Crystals of space group C2/m: calculated formation energy, Poisson's ratio and transverse speed of sound

The values in this table were calculated, not taken from elsewhere: formation energy, Poisson's ratio and transverse speed of sound for 10 crystals of space group C2/m, from SevenNet-l3i5 runs in SevenNet. The mean atomic mass was derived from the formula rather than from the runs.

```
crystal        formation energy (eV/atom)  Poisson's ratio  transverse speed of sound (km/s)  mean atomic mass (u)
IrGe                              −0.2558             0.39                               1.9                 132.4
YTaPb2S6                          −1.0039             0.36                               1.8                  87.7
ScTaPb2S6                         −0.9631             0.35                               1.9                  83.3
Fe9CoPt2                          −0.1363             0.40                               1.9                  79.3
ZrHf4O10                          −3.4301             0.31                               3.3                  64.3
ZrHfCo2Ni2Si4                     −0.8018             0.36                               2.8                  61.7
CrWSi4                            −0.3371             0.33                               3.3                  58.0
Y6AlN7                            −1.5233             0.25                               4.1                  47.0
Li2Al3CuO6                        −2.3941             0.27                               3.5                  21.2
Na7LiO8                           −1.0556             0.31                               2.9                  18.5
```

Fe9CoPt2 had the highest Poisson's ratio in the table (0.40), and Y6AlN7 had the lowest Poisson's ratio (0.25). There was a general tendency for a higher Poisson's ratio to go with a lower transverse speed of sound.

One exception was Fe9CoPt2: its Poisson's ratio was higher than that of YTaPb2S6 (0.40 against 0.36), yet its transverse speed of sound was higher (1.9 km/s against 1.8 km/s). The 3 crystals that contain oxygen had a mean Poisson's ratio of 0.30, against 0.35 for the rest.

Whether all of these crystals can be made was not something the calculations could show, and a few exist only on paper.